The table lists maximum atomic spin moment and distance to the site's neighbours for 17 point defects in crystals that contain zinc. All values were calculated with PBEsol in VASP.

```json
[
  {"crystal": "Rb2ZnNiCl6", "crystal structure": "P-3m1", "defect": "Cs-doped, cell of 30 atoms", "max. spin moment of an atom (μB)": 1.417, "mean distance to neighbours (Å)": 3.58},
  {"crystal": "ZnNi", "crystal structure": "P4/mmm", "defect": "25% Fe", "max. spin moment of an atom (μB)": 2.001, "mean distance to neighbours (Å)": 2.55},
  {"crystal": "MgZn4S5", "crystal structure": "R3m", "defect": "6.67% P", "max. spin moment of an atom (μB)": 0.272, "mean distance to neighbours (Å)": 2.42},
  {"crystal": "K4ZnAs2", "crystal structure": "R-3m", "defect": "Au-doped, cell of 28 atoms", "max. spin moment of an atom (μB)": 0.139, "mean distance to neighbours (Å)": 2.42},
  {"crystal": "Zn2PHO5", "crystal structure": "P-1", "defect": "12.5% Sb", "max. spin moment of an atom (μB)": 0.338, "mean distance to neighbours (Å)": 2.39},
  {"crystal": "Cs4ZnCl6", "crystal structure": "Im-3m", "defect": "S-doped, cell of 33 atoms", "max. spin moment of an atom (μB)": 0.467, "mean distance to neighbours (Å)": 2.29},
  {"crystal": "ZnCdW2O8", "crystal structure": "P2", "defect": "12.5% F", "max. spin moment of an atom (μB)": 0.553, "mean distance to neighbours (Å)": 2.29},
  {"crystal": "ZnO", "crystal structure": "rock salt", "defect": "Au-doped, cell of 32 atoms", "max. spin moment of an atom (μB)": 0.439, "mean distance to neighbours (Å)": 2.29},
  {"crystal": "Sc2ZnSnO6", "crystal structure": "R3", "defect": "Bi-doped, cell of 40 atoms", "max. spin moment of an atom (μB)": 0.157, "mean distance to neighbours (Å)": 2.25},
  {"crystal": "InGaZnO4", "crystal structure": "R3m", "defect": "25% N", "max. spin moment of an atom (μB)": 0.576, "mean distance to neighbours (Å)": 2.16},
  {"crystal": "Mg5Zn2O7", "crystal structure": "R-3m", "defect": "20% Li", "max. spin moment of an atom (μB)": 0.328, "mean distance to neighbours (Å)": 2.16},
  {"crystal": "ZnSiO3", "crystal structure": "Ibam", "defect": "25% In", "max. spin moment of an atom (μB)": 0.205, "mean distance to neighbours (Å)": 2.03},
  {"crystal": "MgZnO2", "crystal structure": "Cm", "defect": "Mn-doped, cell of 36 atoms", "max. spin moment of an atom (μB)": 4.310, "mean distance to neighbours (Å)": 2.03},
  {"crystal": "Zn3MoN4", "crystal structure": "Pmn2_1", "defect": "C-doped, cell of 32 atoms", "max. spin moment of an atom (μB)": 0.191, "mean distance to neighbours (Å)": 2.00},
  {"crystal": "Mg2Zn3O5", "crystal structure": "Imm2", "defect": "10% N", "max. spin moment of an atom (μB)": 0.428, "mean distance to neighbours (Å)": 1.99},
  {"crystal": "Zn2Al3GaO8", "crystal structure": "R-3m", "defect": "Cu-doped, cell of 28 atoms", "max. spin moment of an atom (μB)": 0.618, "mean distance to neighbours (Å)": 1.96},
  {"crystal": "MgZnMo2O8", "crystal structure": "P2", "defect": "Ta-doped, cell of 24 atoms", "max. spin moment of an atom (μB)": 0.097, "mean distance to neighbours (Å)": 1.92}
]
```

Knowing the maximum atomic spin moment of a crystal here does not help to guess its distance to the site's neighbours. 11 crystals here contain oxygen. Their mean distance to the site's neighbours is 2.13 Å. For the others, it is 2.54 Å.